Below are the calculated minimum direct gap, electron affinity and ionisation energy of 8 films that contain phosphorus. All values were obtained with HSE06 in VASP. Structural relaxation preceded these calculations and was carried out with r2SCAN.

```json
[
  {"crystal": "AlIn2P2N(11-20)", "crystal structure": "P3m1", "film": "5.8 Å", "minimum direct gap (eV)": 1.63, "electron affinity (eV)": 4.17, "ionisation energy (eV)": 5.7},
  {"crystal": "Al3Ga2Sb4P(11-20)", "crystal structure": "R3m", "film": "8.5 Å", "minimum direct gap (eV)": 1.82, "electron affinity (eV)": 3.86, "ionisation energy (eV)": 5.2},
  {"crystal": "Al2PN(11-20)", "crystal structure": "P3m1", "film": "5.2 Å", "minimum direct gap (eV)": 2.49, "electron affinity (eV)": 3.56, "ionisation energy (eV)": 5.9},
  {"crystal": "CaCd2P2(11-20)", "crystal structure": "P-3m1", "film": "8.5 Å", "minimum direct gap (eV)": 1.38, "electron affinity (eV)": 3.26, "ionisation energy (eV)": 4.6},
  {"crystal": "Al2In3As3P2(11-20)", "crystal structure": "R3m", "film": "8.3 Å", "minimum direct gap (eV)": 2.12, "electron affinity (eV)": 3.71, "ionisation energy (eV)": 5.7},
  {"crystal": "AlGeP(11-20)", "crystal structure": "P3m1", "film": "9.8 Å", "minimum direct gap (eV)": 0.96, "electron affinity (eV)": 4.54, "ionisation energy (eV)": 5.4},
  {"crystal": "Sr2Au2AsP(11-20)", "crystal structure": "P-6m2", "film": "11.0 Å", "minimum direct gap (eV)": 0.45, "electron affinity (eV)": 3.47, "ionisation energy (eV)": 3.9},
  {"crystal": "AlGa3InP5(11-20)", "crystal structure": "R3m", "film": "7.8 Å", "minimum direct gap (eV)": 2.37, "electron affinity (eV)": 3.84, "ionisation energy (eV)": 5.8}
]
```

Crystals with a higher ionisation energy tend to have a larger minimum direct gap. AlIn2P2N(11-20) and Al3Ga2Sb4P(11-20) run against this tendency: AlIn2P2N(11-20) has the higher ionisation energy (5.7 eV against 5.2 eV), yet its minimum direct gap is smaller (1.63 eV against 1.82 eV). At 2.49 eV, the minimum direct gap of Al2PN(11-20) is the largest in the set. That of Sr2Au2AsP(11-20), 0.45 eV, is the smallest.